## Calculated values of work function and density of states near the Fermi level across films that contain titanium

We compute the work function and density of states near the Fermi level of 8 films that contain titanium with LDA, using GPAW 26.7.0, and collect the results in the table below. The crystal structures come from a prior relaxation with r2SCAN.

```json
[
  {"crystal": "TiAl(100)", "crystal structure": "P4/nmm", "film": "9.8 Å", "work function (eV)": 3.70, "DOS within 0.2 eV of the Fermi level (states/eV per atom)": 1.008},
  {"crystal": "Ti2MoSi6(001)", "crystal structure": "C222", "film": "12.9 Å", "work function (eV)": 3.92, "DOS within 0.2 eV of the Fermi level (states/eV per atom)": 0.624},
  {"crystal": "TiSi(100)", "crystal structure": "Cmmm", "film": "9.0 Å", "work function (eV)": 4.08, "DOS within 0.2 eV of the Fermi level (states/eV per atom)": 0.817},
  {"crystal": "ZrTi2(11-20)", "crystal structure": "P-6m2", "film": "9.4 Å", "work function (eV)": 4.38, "DOS within 0.2 eV of the Fermi level (states/eV per atom)": 1.623},
  {"crystal": "TiTa2C3(001)", "crystal structure": "Immm", "film": "9.3 Å", "work function (eV)": 4.38, "DOS within 0.2 eV of the Fermi level (states/eV per atom)": 0.351},
  {"crystal": "TiGe2(001)", "crystal structure": "Fddd", "film": "13.1 Å", "work function (eV)": 4.39, "DOS within 0.2 eV of the Fermi level (states/eV per atom)": 0.719},
  {"crystal": "TiRu(110)", "crystal structure": "CsCl type", "film": "12.9 Å", "work function (eV)": 4.72, "DOS within 0.2 eV of the Fermi level (states/eV per atom)": 0.638},
  {"crystal": "TiAu4(100)", "crystal structure": "I4/m", "film": "6.5 Å", "work function (eV)": 5.43, "DOS within 0.2 eV of the Fermi level (states/eV per atom)": 0.746}
]
```

No systematic connection between work function and density of states near the Fermi level appears in these data.